### Point defects in crystals that contain strontium and their substitution energy, distance to the site's neighbours and change in volume per atom

We used SevenNet 0.13.0 with SevenNet-0 to calculate the substitution energy, distance to the site's neighbours and change in volume per atom of 12 point defects in crystals that contain strontium. The table shows the values.

| crystal | crystal structure | defect | substitution energy (eV) | mean distance to neighbours (Å) | change in volume (%) |
|---|---|---|---|---|---|
| SrGaSiH | P3m1 | Ge-doped, cell of 36 atoms | 0.3 | 1.790 | 0.09 |
| Sr3CrN3 | P6_3/m | Co-doped, cell of 28 atoms | 2.1 | 1.806 | -0.89 |
| Ba2SrZr2SnO9 | Cmmm | F-doped, cell of 30 atoms | -0.2 | 2.284 | 1.65 |
| BaSrTa2O6 | P4/mmm | Cl-doped, cell of 40 atoms | 4.5 | 2.327 | 2.52 |
| BaSrTi2O6 | R3m | P-doped, cell of 30 atoms | 6.4 | 2.366 | 5.80 |
| SrHfO3 | I4/mcm | P-doped, cell of 30 atoms | 6.8 | 2.462 | 4.54 |
| SrAl2GaAs | P3m1 | Si-doped, cell of 30 atoms | -0.1 | 2.539 | -0.61 |
| SrTiO3 | P4/mmm | Y-doped, +1% biaxial strain in the (001) plane, cell of 30 atoms | -0.4 | 2.728 | -1.29 |
| SrCuO2 | Cmcm | K-doped, cell of 32 atoms | 2.8 | 2.761 | 0.51 |
| BaSrO2 | P4/mmm | Cs-doped, cell of 32 atoms | 3.9 | 2.854 | 0.77 |
| SrHfSb2 | R-3m | Se-doped, cell of 28 atoms | -1.5 | 3.004 | -1.62 |
| SrNb2PbO6 | P4/mmm | Bi-doped, cell of 40 atoms | 1.4 | 3.054 | -0.21 |

The change in volume per atom ranges from -1.62 % for Se-doped SrHfSb2 to 5.80 % for P-doped BaSrTi2O6. The substitution energy tends to be higher in crystals whose change in volume per atom is larger. The tendency does not hold for F-doped Ba2SrZr2SnO9 and Co-doped Sr3CrN3. Although the change in volume per atom of F-doped Ba2SrZr2SnO9 is larger (1.65 % against -0.89 %), its substitution energy is lower (-0.2 eV against 2.1 eV). The 4 crystals that contain barium have a mean change in volume per atom of 2.69 %. The others have a mean of 0.06 %.

All defects are neutral, and their energies refer to exchange of atoms with the pure elements.